### Calculated net spin moments per atom of crystals that contain titanium

Calculations with r2SCAN in VASP were carried out for 10 crystals that contain titanium. The resulting net spin moments per atom are summarized in the table. The calculations were carried out on structures that had already been relaxed with PBEsol. It should be kept in mind that the mean atomic mass follows from the formula and is not a calculated result.

| crystal | structure | net moment per atom (μB) | mean atomic mass (u) |
|---|---|---|---|
| TiVO4 | Pc | 0.17 | 27.13 |
| TiCo2O4 | spinel | 0.86 | 32.82 |
| ZrTiNb2O8 | I4/mmm | 0.07 | 37.74 |
| HfTi2VO8 | P-1 | 0.08 | 37.76 |
| TiTaV2O8 | P2/m | 0.25 | 38.22 |
| NaTiBrN | R3m | 0.25 | 41.19 |
| ScTiAlBiO6 | R3 | 0.10 | 42.48 |
| Ti2Nb3CrN6 | P3m1 | 0.20 | 42.54 |
| TiTaO4 | Cmmm | 0.13 | 48.80 |
| TiTa2VO8 | P2/m | 0.24 | 49.06 |

Within this set, the net spin moment per atom cannot be inferred from the mean atomic mass, as no clear trend connects the two.

It should be kept in mind that such calculations do not establish whether each of these crystals can be synthesized. Some are known only as computed structures.